Calculated lattice parameter a and density of crystals of space group P4/nmm

Below, 8 crystals of space group P4/nmm are compared by their lattice parameter a and density. Every entry is a calculated result, obtained with PBE+D3 in CP2K.

| crystal | a (Å) | density (g/cm³) |
|---|---|---|
| SrIBr | 5.48 | 4.229 |
| MgSnO2 | 3.94 | 4.739 |
| RbCuTe | 4.65 | 5.216 |
| CuSnO2 | 3.86 | 5.937 |
| SnO | 3.89 | 6.025 |
| CdSnO2 | 4.09 | 6.450 |
| Bi2S2O | 3.99 | 7.410 |
| PbO | 4.08 | 8.752 |

The density ranges from 4.229 g/cm³ for SrIBr to 8.752 g/cm³ for PbO. No clear trend connects the lattice parameter a with the density here. The lattice parameter a hardly separates CdSnO2 (4.09 Å) from PbO (4.08 Å). The density does, with 6.450 g/cm³ against 8.752 g/cm³.